This table holds calculated longitudinal speed of sound, elastic constant C33, volume per atom and elastic constant C44 for 10 crystals of three elements. The calculations used PBEsol and were run in the unnamed code.

\begin{tabular}{lrrrr}
\hline
crystal & longitudinal speed of sound (km/s) & C33 (GPa) & volume per atom (Å³) & C44 (GPa) \\
\hline
Al5RuW2 (P4/mmm) & 5.716 & 276.3 & 14.704 & 99.3 \\
Nb2Mo3N5 (P-6m2) & 8.425 & 766.9 & 10.201 & 161.8 \\
Al2GeC (P6\_3/mmc) & 7.151 & 308.9 & 13.102 & 39.2 \\
LiAlS2 (I-42d) & 6.048 & 62.9 & 19.561 & 33.8 \\
TaNbC2 (P-4m2) & 6.050 & 318.0 & 13.787 & 80.0 \\
Tl2TeS4 (I4/m) & 2.251 & 68.8 & 26.580 & 3.7 \\
ZrNbN2 (P4/mmm) & 8.037 & 649.8 & 11.129 & 114.5 \\
Ta2WMo3 (P4/mmm) & 5.388 & 457.0 & 16.059 & 100.1 \\
BiVO4 (P4/nbm) & 5.229 & 226.2 & 12.470 & 53.3 \\
Mg2Cd3S5 (I-4m2) & 4.674 & 70.0 & 23.805 & 26.4 \\
\hline
\end{tabular}

Where the volume per atom is larger, the longitudinal speed of sound is mostly lower. LiAlS2 and BiVO4 go against this tendency. LiAlS2 has the larger volume per atom of the two (19.561 Å³ against 12.470 Å³). Yet its longitudinal speed of sound is higher: 6.048 km/s against 5.229 km/s. Of the crystals listed, 3 contain sulfur. Their mean volume per atom is 23.315 Å³, against 13.065 Å³ for the others. For Tl2TeS4 the volume per atom is 26.580 Å³, the largest value here. For Nb2Mo3N5 it is 10.201 Å³, the smallest value.